For 10 crystals that contain oxygen, we calculated volumes per atom with PBE as implemented in the unnamed plane-wave code, and the results are collected below. The mean atomic mass in the table is not a calculated result: it follows directly from the chemical formula.

```
crystal  structure  mean atomic mass (u)  volume per atom (Å³)
ScSi2O3      P-62m                    25                  13.4
ZrSi2O6     I4/mmm                    27                   9.2
TiO         P4/mmm                    32                  16.7
MgZn2O3      I-4m2                    34                  12.3
Zr7O16          P1                    39                  12.8
Sr3O2         R-3c                    59                  22.5
NaTaO2      I4/mmm                    59                  16.4
LaNbO         P4mm                    83                  17.4
Ge4Bi2O       C2/m                   103                  22.2
Lu3Sc2O     P6/mmm                   105                  35.5
```

On the whole, the volume per atom follows the mean atomic mass: a crystal with a higher mean atomic mass usually has a larger volume per atom. The tendency does not hold for MgZn2O3 and ScSi2O3. The mean atomic mass is 34 u for MgZn2O3 and 25 u for ScSi2O3, while the volume per atom is 12.3 Å³ and 13.4 Å³ respectively, so the volume per atom of MgZn2O3 is smaller. Likewise, when we compare Zr7O16 with TiO, we see a higher mean atomic mass for Zr7O16 (39 u vs. 32 u) together with a smaller volume per atom (12.8 Å³ vs. 16.7 Å³). Compare Ge4Bi2O and Lu3Sc2O: almost equal in mean atomic mass (103 u against 105 u), but well apart in volume per atom (22.2 Å³ against 35.5 Å³). Looking at the volume per atom, Lu3Sc2O sits at the top with 35.5 Å³, while ZrSi2O6 is at the bottom with 9.2 Å³.

The volumes here come from PBE, which usually makes them slightly larger than measured and the densities slightly too low.